UPET 0.3.1 calculations with PET-MAD-S 1.6+D3(BJ) provided the density and volume per atom of the 14 crystals of space group I-4m2 that contain phosphorus in the table. The mean atomic mass is not a result of the calculations. It follows from the chemical formula.

```
crystal    density (g/cm³)  volume per atom (Å³)  mean atomic mass (u)
In3As2P               5.37                 27.09                 87.55
GaIn2As2P             5.27                 25.24                 80.03
In5SbP4               5.05                 26.98                 81.98
In5AsP4               4.96                 25.87                 77.29
Ga3SbP2               4.83                 22.50                 65.48
Ga8P5N3               4.77                 16.42                 47.17
Ga3In2P5              4.48                 22.00                 59.37
Al3Sb2P               3.81                 25.85                 59.24
AlGa2P3               3.58                 20.04                 43.23
Al3As2P               3.33                 21.78                 43.63
Al2InP3               3.32                 21.83                 43.62
Al5As3P2              3.24                 21.62                 42.16
Al2BAsP2              3.13                 17.84                 33.61
Al2GaP3               2.98                 20.15                 36.10
```

The mean atomic mass and the volume per atom tend to increase together across the table. Ga8P5N3 and Al5As3P2 are one exception. Ga8P5N3 has the higher mean atomic mass of the two, 47.17 u compared with 42.16 u, while its volume per atom, 16.42 Å³, is smaller than that of Al5As3P2, 21.62 Å³. For the 6 crystals that contain indium, the volume per atom averages 24.84 Å³. The remaining crystals average 20.77 Å³.